## Elastic constant C11 and minimum optical phonon frequency for a set of crystals that contain oxygen

The elastic constant C11 and minimum optical phonon frequency given here for 14 crystals that contain oxygen are calculated values, obtained with SevenNet-0 in SevenNet.

```
crystal	C11 (GPa)	min. optical phonon at Γ (cm⁻¹)
Zr2HfNbO8 (P-4m2)	307	13
Ta2CO (P-6m2)	289	-268
TiZnO3 (R-3c)	366	-154
BaHfO2F2 (R3m)	137	61
Sr2TiCrO6 (P4/mmm)	215	-195
CaOsTeO2 (P4/mmm)	224	-202
Sr3Hf2NbO9 (P4/mmm)	313	30
TiNbO4 (I4_1/a)	304	75
Sc3Zn2AlO8 (R-3m)	248	128
NbAlPb2O6 (P4/mmm)	303	-117
Ba3Zr2HfO9 (P4/mmm)	292	62
La3AlO6 (R-3)	198	78
Ba4CdO5 (I4/mmm)	96	-162
Sc2Zr2O7 (Fd-3m)	314	-177
```

No consistent connection is found here between minimum optical phonon frequency and elastic constant C11. Among the crystals listed, Sc3Zn2AlO8 has the highest minimum optical phonon frequency, at 128 cm⁻¹, and Ta2CO the lowest, at -268 cm⁻¹.

In the table, negative phonon frequencies denote imaginary frequencies, which indicate that the structure is not stable in this form.